### Calculated change in volume per atom, substitution energy and distance to the site's neighbours for rhenium-doped crystals

I ran SevenNet-l3i5 calculations in SevenNet 0.13.0 for 6 rhenium-doped crystals, and the table collects their change in volume per atom, substitution energy and distance to the site's neighbours.

```
crystal  crystal structure                      defect  change in volume (%)  substitution energy (eV)  mean distance to neighbours (Å)
RuSi                 P2_13  Re-doped, cell of 32 atoms                 0.071                       0.6                            2.710
Ta2O5                 Cmmm  Re-doped, cell of 28 atoms                -0.810                       5.4                            1.956
SrTiO3              I4/mcm  Re-doped, cell of 40 atoms                -0.515                       9.7                            2.682
W2B                 I4/mcm  Re-doped, cell of 24 atoms                -0.158                       0.3                            2.776
TaAgS3                Cmcm  Re-doped, cell of 30 atoms                -0.753                       2.8                            2.516
CrSi2               P6_222  Re-doped, cell of 27 atoms                 1.678                       0.4                            2.558
```

The highest substitution energy in the table belongs to Re-doped SrTiO3 (9.7 eV), the lowest to Re-doped W2B (0.3 eV). Where the change in volume per atom is larger, the substitution energy is usually lower. One case against the trend: for Re-doped RuSi the change in volume per atom is 0.071 % and the substitution energy is 0.6 eV, for Re-doped W2B the change in volume per atom is -0.158 % and the substitution energy is 0.3 eV. The larger change in volume per atom here comes with the higher substitution energy. All defects here are neutral. Their energies refer to exchanging atoms with the pure elements.